### Results for indium-doped crystals: change in volume per atom and maximum gap near the Fermi level

For this report I calculated the change in volume per atom and maximum gap near the Fermi level of 14 indium-doped crystals with LDA, using CP2K, and the results are collected in the table.

| crystal | crystal structure | defect | change in volume (%) | max. gap near the Fermi level (eV) |
|---|---|---|---|---|
| Sc2AlGaN4 | I-4 | In-doped, cell of 32 atoms | 2.46 | 2.67 |
| AlBiO3 | R3c | In-doped, cell of 40 atoms | 4.19 | 2.52 |
| Al2CdS4 | spinel | In-doped, cell of 28 atoms | 2.21 | 2.02 |
| TiO2 | P4_2/mnm | In-doped, +1.2% biaxial strain in the (001) plane, cell of 24 atoms | 2.10 | 1.88 |
| SiC | zinc blende | In-doped, cell of 32 atoms | 3.08 | 1.39 |
| AlGaAsP | Pmm2 | In-doped, cell of 32 atoms | 1.35 | 1.19 |
| CdH2O2 | P-3m1 | In-doped, +1% biaxial strain in the (0001) plane, cell of 30 atoms | 1.29 | 1.01 |
| MgSnAsP | I2_12_12_1 | In-doped, cell of 32 atoms | 0.15 | 0.94 |
| SiS2 | CdI2 type | In-doped, cell of 27 atoms | 3.49 | 0.92 |
| Si4SnC5 | P3m1 | In-doped, cell of 40 atoms | -0.04 | 0.88 |
| Y2CdS4 | spinel | In-doped, cell of 28 atoms | 0.08 | 0.58 |
| Pb2SeS | R-3m | In-doped, cell of 28 atoms | -0.97 | 0.45 |
| Si3Ge7 | R3m | In-doped, cell of 30 atoms | 1.87 | 0.24 |
| GaAgTe2 | I-42d | In-doped, cell of 32 atoms | 1.27 | 0.22 |

In general I found that a larger maximum gap near the Fermi level goes together with a larger change in volume per atom, but not in every case. I noticed at least one case that does not fit. With 1.88 eV, the maximum gap near the Fermi level of In-doped TiO2 is larger than the 0.92 eV of In-doped SiS2, but the change in volume per atom of In-doped TiO2 is smaller, at 2.10 % against 3.49 %.

If I only take the 4 crystals that contain aluminium, the mean maximum gap near the Fermi level is 2.10 eV. The other crystals give a mean of 0.85 eV. Of all the crystals in the table, In-doped Sc2AlGaN4 has the largest maximum gap near the Fermi level (2.67 eV) and In-doped GaAgTe2 the smallest (0.22 eV).